Table of minimum direct gap, ionisation energy and electron affinity: films that contain selenium

Listed below are minimum direct gap, ionisation energy and electron affinity of 9 films that contain selenium. All values were calculated with LDA using PySCF 2.15.1. Structures come from an earlier relaxation with PBEsol.

```
crystal          crystal structure    film  minimum direct gap (eV)  ionisation energy (eV)  electron affinity (eV)
ZnSe(10-10)               wurtzite   3.4 Å                    2.306                    5.81                   3.508
Ge2SeS(010)                     Cm   3.8 Å                    1.434                    5.31                   4.367
Ge2SnTe2Se(010)                 Cm   6.3 Å                    0.599                    4.80                   4.490
Pb2SeS(100)                 Pmn2_1   4.3 Å                    1.617                    5.04                   3.601
HgSe(11-20)               wurtzite   4.3 Å                    1.498                    5.56                   4.065
PbSe(001)                rock salt  18.3 Å                    0.670                    4.72                   4.049
Hg5Se4S(11-20)                 R3m   8.6 Å                    0.533                    5.50                   4.969
GePbSeS(100)                Pmn2_1   4.1 Å                    1.349                    5.09                   4.043
In2SeS(100)                 Pmn2_1   8.1 Å                    1.063                    5.65                   4.849
```

- Of all entries, ZnSe(10-10) has the largest minimum direct gap (2.306 eV) and Hg5Se4S(11-20) the smallest (0.533 eV).
- A larger minimum direct gap tends to go with a smaller electron affinity, with some exceptions.
- Ge2SeS(010) and PbSe(001) go against this tendency. The minimum direct gap of Ge2SeS(010) is 1.434 eV and that of PbSe(001) is 0.670 eV, but the electron affinity of Ge2SeS(010), 4.367 eV, is larger than that of PbSe(001), 4.049 eV.